### Computed values of elastic constant C44 and minimum direct gap for crystals that contain hafnium

The table lists the elastic constant C44 and minimum direct gap of 6 crystals that contain hafnium, as calculated with r2SCAN in VASP 6.6.1.

| crystal | C44 (GPa) | minimum direct gap (eV) |
|---|---|---|
| HfMnIrGe (F-43m) | 86.7 | 0.5 |
| HfPtGe (half-Heusler) | 86.4 | 1.6 |
| HfPdSi (half-Heusler) | 87.2 | 1.8 |
| HfBeAg2S4 (I-42m) | 13.4 | 2.3 |
| Cs2HfI6 (Fm-3m) | 7.4 | 2.5 |
| MgHfO3 (R3m) | 5.2 | 3.3 |

- The table shows a tendency for the elastic constant C44 to be lower in crystals whose minimum direct gap is larger.
- An exception is found in HfPdSi and HfMnIrGe: although the minimum direct gap of HfPdSi is larger (1.8 eV against 0.5 eV), its elastic constant C44 is higher than that of HfMnIrGe (87.2 GPa against 86.7 GPa).
- Among these crystals, the elastic constant C44 of HfPdSi is the highest, at 87.2 GPa. That of MgHfO3 is the lowest, at 5.2 GPa.